Calculated elastic constant C13, mean nearest-neighbour distance and elastic constant C33 for crystals that contain sodium

The following values of elastic constant C13, mean nearest-neighbour distance and elastic constant C33 were obtained by calculation for 14 crystals that contain sodium. All calculations used SevenNet-0+D3(BJ) as implemented in SevenNet 0.13.0.

| crystal | structure | C13 (GPa) | mean nearest-neighbour distance (Å) | C33 (GPa) |
|---|---|---|---|---|
| NaLiTa2O6 | R3 | 79 | 1.9875 | 218.6 |
| K3NaTe2O8 | P-3m1 | 13 | 2.0515 | 85.2 |
| NaTaO2 | P6_3/mmc | 94 | 2.1894 | 263.9 |
| NaNbS3 | R3c | 38 | 2.3758 | 62.8 |
| KNa4AuSb2 | R-3m | 15 | 3.0030 | 26.3 |
| K3NaSe2O8 | P-3m1 | 15 | 1.9364 | 79.2 |
| NaHf2BiO6 | P4/mmm | 105 | 2.1980 | 335.5 |
| CsNaF2 | R-3m | 21 | 2.5949 | 54.3 |
| NaLiBi2O6 | R32 | 65 | 2.0775 | 123.9 |
| NaSn2BiO6 | P4/mmm | 97 | 2.1800 | 311.4 |
| NaTaS3 | R3c | 34 | 2.3731 | 60.7 |
| NaVS3 | R3c | 42 | 2.2536 | 60.7 |
| Na2TaNbO6 | R3 | 80 | 2.0194 | 192.5 |
| NaSbS3 | R3c | 33 | 2.5000 | 43.8 |

- Of all entries, KNa4AuSb2 has the largest mean nearest-neighbour distance (3.0030 Å) and K3NaSe2O8 the smallest (1.9364 Å).
- In general, the mean nearest-neighbour distance is smaller where the elastic constant C33 is higher.
- Compared with K3NaSe2O8, NaHf2BiO6 has a higher elastic constant C33, 335.5 GPa against 79.2 GPa. Its mean nearest-neighbour distance, however, is larger: 2.1980 Å against 1.9364 Å.
- For the series NaVS3 2.2536 Å, NaNbS3 2.3758 Å, NaTaS3 2.3731 Å, with one element changing down a group, the mean nearest-neighbour distance is not monotonic.